Computed density of states near the Fermi level and net spin moment per atom for crystals that contain hafnium

Using CP2K 2026.2 with PBEsol, the density of states near the Fermi level and net spin moment per atom were calculated for 9 crystals that contain hafnium, and the results are collected below. The crystal structures had been relaxed beforehand with r2SCAN.

```
crystal             DOS within 0.2 eV of the Fermi level (states/eV per atom)  net moment per atom (μB)
Sr2HfRuO6 (C2/m)                                                        0.273                      0.20
Ba2HfRuO6 (Fm-3m)                                                       0.277                      0.20
Sr2HfRuO6 (I4/m)                                                        0.278                      0.20
Ba2HfRuO6 (P4/mmm)                                                      0.342                      0.18
HfVO4 (P4/mmm)                                                          0.371                      0.17
Zr2HfCrN4 (C2/m)                                                        0.420                      0.27
HfVO4 (Cmmm)                                                            0.476                      0.17
HfVO4 (R-3m)                                                            0.504                      0.17
HfNbV2N4 (P4/mmm)                                                       0.700                      0.32
```

Of all entries, the density of states near the Fermi level is highest for HfNbV2N4, at 0.700 states/eV per atom, and lowest for Sr2HfRuO6 (C2/m), at 0.273 states/eV per atom. Comparing net spin moment per atom with density of states near the Fermi level across the table reveals no clear trend. Averaged over the 4 crystals that contain ruthenium, the density of states near the Fermi level is 0.293 states/eV per atom. For the remaining crystals the mean is 0.494 states/eV per atom.